# Films with (010) faces: work function and density of states near the Fermi level

We calculated the work function and density of states near the Fermi level for 7 films with (010) faces, using PW91 in VASP 6.6.1, and collected the results in the table that follows. The geometries used here come from an earlier relaxation with PBE.

| crystal | crystal structure | film | work function (eV) | DOS within 0.2 eV of the Fermi level (states/eV per atom) |
|---|---|---|---|---|
| ZrHfSi2(010) | Pmc2_1 | 10.6 Å | 3.9 | 0.661 |
| In4Sn(010) | C2/m | 7.1 Å | 4.0 | 0.601 |
| WMoSi3Ge(010) | Amm2 | 4.6 Å | 4.4 | 0.717 |
| Ru2SbP(010) | Pmn2_1 | 19.4 Å | 4.4 | 0.705 |
| NiPtGe2(010) | Pmn2_1 | 11.2 Å | 4.7 | 0.378 |
| NiPtSi2(010) | Pmn2_1 | 16.2 Å | 4.9 | 0.412 |
| WP2(010) | Cmc2_1 | 22.4 Å | 5.0 | 0.286 |

On the whole, the larger the work function, the lower the density of states near the Fermi level, as a rule rather than without fail. The tendency does not hold for every pair. WMoSi3Ge(010) has the larger work function (4.4 eV against 3.9 eV for ZrHfSi2(010)), yet its density of states near the Fermi level of 0.717 states/eV per atom is higher than that of ZrHfSi2(010), at 0.661 states/eV per atom. Of all the crystals here, the work function is largest for WP2(010) (5.0 eV) and smallest for ZrHfSi2(010) (3.9 eV).